Calculated density of states near the Fermi level and Fermi velocity for crystals of two elements

For 14 crystals of two elements, the density of states near the Fermi level and Fermi velocity below were calculated with LDA+SOC in Elk. Structure relaxation was done separately, with PBE. Mean atomic masses are taken from the formula and were not calculated.

| crystal | structure | DOS within 0.2 eV of the Fermi level (states/eV per atom) | mean atomic mass (u) | mean Fermi velocity (×10⁵ m/s) |
|---|---|---|---|---|
| HfN | rock salt | 0.309 | 96.2 | 10.6 |
| ZrN | rock salt | 0.340 | 52.6 | 10.0 |
| GePb | zinc blende | 0.176 | 139.9 | 7.9 |
| NaAu | Fd-3m | 0.321 | 110.0 | 7.1 |
| NaIn | Fd-3m | 0.271 | 68.9 | 6.9 |
| ScSb | rock salt | 0.192 | 83.4 | 6.4 |
| ScBi | rock salt | 0.230 | 127.0 | 5.7 |
| AlRu | CsCl type | 0.794 | 64.0 | 5.5 |
| NaTl | Fd-3m | 0.303 | 113.7 | 5.3 |
| NaSb | Fd-3m | 0.519 | 72.4 | 4.3 |
| VN | rock salt | 0.838 | 32.5 | 4.3 |
| Sr3In | Fm-3m | 0.794 | 94.4 | 3.5 |
| Sr3Hg | Fm-3m | 0.971 | 115.9 | 2.7 |
| Sr3Cd | Fm-3m | 1.016 | 93.8 | 2.7 |

Density of states near the Fermi level and Fermi velocity mostly move in opposite directions here. One exception: ZrN has a higher density of states near the Fermi level than ScBi (0.340 states/eV per atom against 0.230 states/eV per atom), while its Fermi velocity is higher (10.0 ×10⁵ m/s against 5.7 ×10⁵ m/s).